### Results for films that contain indium: ionisation energy, minimum direct gap and surface energy

The table covers 10 films that contain indium. Their ionisation energy, minimum direct gap and surface energy were obtained from calculations with PBEsol in GPAW.

| crystal | crystal structure | film | ionisation energy (eV) | minimum direct gap (eV) | surface energy (J/m²) |
|---|---|---|---|---|---|
| Cs2NaInCl6(110) | Fm-3m | 7.4 Å | 6.9 | 3.27 | 0.2 |
| In3As2N(100) | Imm2 | 4.0 Å | 5.3 | 1.74 | 0.5 |
| In3AsPN(11-20) | P3m1 | 8.0 Å | 5.1 | 0.65 | 0.4 |
| InAgS2(110) | I-42d | 4.1 Å | 6.1 | 2.14 | 0.4 |
| Al2GaIn2As5(010) | Cm | 4.1 Å | 5.4 | 1.78 | 0.6 |
| NaInTeSe(100) | C2/m | 12.0 Å | 5.7 | 1.61 | 0.2 |
| NaInS2(11-20) | R-3m | 5.7 Å | 4.9 | 1.44 | 0.6 |
| AlIn2N3(010) | Imm2 | 15.2 Å | 5.2 | 0.67 | 1.7 |
| Al3InBi3As(010) | Cm | 11.1 Å | 4.5 | 0.65 | 0.4 |
| In2O3(001) | C2/c | 7.9 Å | 6.4 | 1.42 | 0.9 |

Across the table, minimum direct gap and ionisation energy largely rise together. Compare In3As2N(100) and In2O3(001): minimum direct gap 1.74 eV and 1.42 eV, ionisation energy 5.3 eV and 6.4 eV. Despite the larger minimum direct gap, In3As2N(100) has the lower ionisation energy. With almost equal minimum direct gaps, 1.44 eV and 1.42 eV, NaInS2(11-20) and In2O3(001) still differ clearly in ionisation energy: 4.9 eV against 6.4 eV.